## Computed change in volume per atom, density of states near the Fermi level and distance to the site's neighbours for point defects in crystals that contain selenium

Let me start with what is in the table: 7 point defects in crystals that contain selenium and their change in volume per atom, density of states near the Fermi level and distance to the site's neighbours, each value from an unnamed-code calculation with r2SCAN+D3(BJ).

```
crystal      crystal structure                      defect  change in volume (%)  DOS within 0.4 eV of the Fermi level (states/eV per atom)  mean distance to neighbours (Å)
TaSe2                    P-6m2  Cl-doped, cell of 36 atoms                 -0.45                                                        0.6                           2.5569
Pt5Te2Se8                 P3m1  Sb-doped, cell of 45 atoms                 -0.33                                                        0.3                           2.6402
NbWSeS3                     Cm  Br-doped, cell of 24 atoms                 -0.16                                                        0.4                           2.6220
TiMo3Te2Se6               Imm2   P-doped, cell of 24 atoms                 -0.14                                                        0.5                           2.3611
PtSe2                CdI2 type  Mg-doped, cell of 27 atoms                 -0.11                                                        0.3                           2.6205
TiSe2                CdI2 type  Nb-doped, cell of 27 atoms                  0.05                                                        0.4                           2.5823
Hf2TeSe2S                 P3m1                       25% I                  1.90                                                        0.2                           2.9254
```

Of all the crystals here, Hf2TeSe2S with 25% I gives the largest distance to the site's neighbours, 2.9254 Å, and P-doped TiMo3Te2Se6 the smallest distance to the site's neighbours, 2.3611 Å. As a rough rule in this table, a higher density of states near the Fermi level goes along with a smaller distance to the site's neighbours, with some exceptions. Not every pair fits. With 0.6 states/eV per atom, Cl-doped TaSe2 has a higher density of states near the Fermi level than P-doped TiMo3Te2Se6 (0.5 states/eV per atom), and still its distance to the site's neighbours of 2.5569 Å is larger than that of P-doped TiMo3Te2Se6, 2.3611 Å.